The table below gives the formation energy and band gap of 9 crystals of space group Cm, calculated with PBE+D3(BJ) in Quantum ESPRESSO 7.5. Unlike the other columns, the mean atomic mass is taken from the formula rather than from the calculations.

| crystal | formation energy (eV/atom) | band gap (eV) | mean atomic mass (u) |
|---|---|---|---|
| SiGeP2 | -0.073 | 0.353 | 40.67 |
| AlCuBr2Cl2 | -1.040 | 1.537 | 53.54 |
| Cd2SbPS6 | -0.382 | 1.276 | 56.99 |
| AlAgBr2Cl2 | -1.099 | 2.427 | 60.93 |
| GaSb2AsP2 | 0.116 | 0.000 | 75.02 |
| AlAuBr2Cl2 | -0.917 | 1.316 | 75.78 |
| In4Te2SeS | -0.376 | 0.184 | 103.19 |
| Bi3Sb3Te6Se2S | -0.249 | 0.151 | 129.85 |
| Bi2IBr | -0.559 | 0.408 | 156.19 |

The band gap and the formation energy tend to move in opposite directions: crystals with a larger band gap mostly show a lower formation energy. This does not hold for SiGeP2 and In4Te2SeS. The band gap of SiGeP2 is larger, at 0.353 eV against 0.184 eV, but its formation energy is higher, at -0.073 eV/atom against -0.376 eV/atom. Taking separately the 3 crystals that contain chlorine, I find a mean band gap of 1.760 eV, compared with 0.395 eV for the other crystals. Of the crystals in the table, AlAgBr2Cl2 has the largest band gap, at 2.427 eV, and GaSb2AsP2 has the smallest band gap, at 0.000 eV.